### Calculated minimum direct gaps of crystals of two elements

Below we give the minimum direct gaps for 9 crystals of two elements, as calculated with LDA in FLEUR. The geometries stem from an earlier relaxation at the r2SCAN+rVV10 level. We obtain the mean atomic mass from the chemical formula, not from the calculations.

```
crystal,structure,mean atomic mass (u),minimum direct gap (eV)
TlI,CsCl type,166,1.8
WTe2,P6_3/mmc,146,1.0
MoTe2,P6_3mc,117,1.0
PbO,wurtzite,112,1.9
PbO,zinc blende,112,0.5
PtO2,CdI2 type,76,1.9
BAs,zinc blende,43,3.3
BS,R-3m,21,3.0
BN,P-6m2,12,4.3
```

The minimum direct gap ranges from 0.5 eV for PbO (zinc blende) to 4.3 eV for BN. The mean atomic mass and the minimum direct gap run in opposite directions: where the mean atomic mass is higher, the minimum direct gap is usually smaller. Compared with PbO (zinc blende), TlI has a higher mean atomic mass (166 u against 112 u), yet a larger minimum direct gap (1.8 eV against 0.5 eV), contrary to the trend.